The table lists the band gaps of 14 crystals of space group R3m that contain sulfur, calculated with PBEsol in GPAW 26.7.0. The geometries used here were relaxed with r2SCAN in a separate step. Only the mean atomic mass is not a calculated value. It is derived from the formula.

```
crystal    mean atomic mass (u)  band gap (eV)
ZnBeS2                       35           2.89
MgZnS2                       38           2.31
MgZnSeS                      50           1.82
Li3TaSe3S                    59           2.69
ZnGaAsS                      61           0.93
AlAgSeS                      61           0.00
VCu3Se3S                     64           0.79
Na3TaSe3S                    65           2.77
Zn3CdSe3S                    72           1.03
ZnGaSbS                      72           0.00
GeSnSeS                      76           0.32
AgSbSeS                      85           0.79
ZnHgSeS                      94           0.00
AgAuSeS                     104           0.00
```

VCu3Se3S and Na3TaSe3S are almost equal in mean atomic mass, 64 u and 65 u, while the band gap is 0.79 eV for VCu3Se3S and 2.77 eV for Na3TaSe3S. The band gap mostly runs against the mean atomic mass. A crystal whose mean atomic mass is higher usually has a smaller band gap. Zn3CdSe3S and AlAgSeS break the pattern. Zn3CdSe3S has the higher mean atomic mass, 72 u to 61 u, but its band gap is larger, 1.03 eV to 0.00 eV. Among the 3 crystals that contain silver, the band gap averages 0.26 eV. The other crystals average 1.41 eV.